**Calculated work function and mean nearest-neighbour distance: films that contain indium**

Calculations with PBE in VASP gave work function and mean nearest-neighbour distance for 9 films that contain indium. The table collects the results.

```
crystal              crystal structure                     film  work function (eV)  mean nearest-neighbour distance (Å)
La9Mg2In(111)                        –   9 Å, Mg at the surface                 3.0                                3.465
NaIn(001)                        Fd-3m                    7.4 Å                 3.1                                3.225
Ga2In3(100)                     I4/mmm                    6.9 Å                 4.1                                3.023
In2Sb3(10-11)                    P-3m1                    7.1 Å                 4.1                                2.955
InAgAu2Sn2(110)                      –   9 Å, Ag at the surface                 4.5                                2.809
In2Cu3Au3Sb4(10-10)                  –  11 Å, In at the surface                 4.0                                2.696
InCuAuPt3(100)                       –   9 Å, In at the surface                 4.5                                2.688
AlInCu(110)                          –   9 Å, In at the surface                 4.4                                2.621
InNiCu(11-20)                     P3m1                    8.4 Å                 4.4                                2.589
```

Where the mean nearest-neighbour distance is larger, the work function is usually smaller. One exception is InAgAu2Sn2(110). Its mean nearest-neighbour distance of 2.809 Å exceeds the 2.621 Å of AlInCu(110). Its work function, 4.5 eV, is nevertheless larger than the 4.4 eV of AlInCu(110). The mean work function is 4.3 eV for crystals that contain copper. There are 4 of them. The remaining crystals average 3.8 eV.